### Calculated mean nearest-neighbour distance, longitudinal speed of sound and Debye temperature of crystals of space group Amm2

The table below lists the mean nearest-neighbour distance, longitudinal speed of sound and Debye temperature of 20 crystals of space group Amm2, all calculated with SevenNet-0 in SevenNet.

```
crystal,mean nearest-neighbour distance (Å),longitudinal speed of sound (km/s),elastic Debye temperature (K)
NiCu2Sn,2.60,4.368,245.09
BaSrRu2O6,2.14,5.620,406.76
Ti2Pb2SO5,2.05,3.943,280.92
BaPb3HF7,2.51,3.428,213.30
Sr2HfTiO6,2.09,6.095,479.72
YTaPt2,2.76,3.791,191.79
TiSnPb2O6,2.04,3.779,276.96
Ti4Ga2FeCo5,2.47,5.617,350.30
VMnAlB2,2.02,7.395,522.02
Li2NbVO6,1.85,5.244,330.80
Ta2NbVN4,2.18,6.884,529.73
Ta2NbN3,2.23,6.540,521.79
Ca8Bi3SbO2,2.72,3.794,229.86
TaCo5IrMo,2.49,4.901,291.97
Co5Pd3,2.50,4.714,299.35
Zr2VRu3Si3,2.53,5.749,336.20
Ca2NbBiO6,2.03,3.918,193.31
ZrHfTi6N8,2.14,8.061,655.83
Mg3CdCu4O8,2.00,5.316,403.63
Ba2TiPbO6,2.15,4.877,381.84
```

The Debye temperature and the longitudinal speed of sound tend to rise together: a higher Debye temperature mostly goes with a higher longitudinal speed of sound. One case running against this is TiSnPb2O6, whose Debye temperature (276.96 K) exceeds that of Ca2NbBiO6 (193.31 K) while its longitudinal speed of sound (3.779 km/s) is lower than that of Ca2NbBiO6 (3.918 km/s). The longitudinal speed of sound ranges from 3.428 km/s for BaPb3HF7 up to 8.061 km/s for ZrHfTi6N8. Whether all of these crystals can be made is not something these calculations reveal, and some exist only on paper.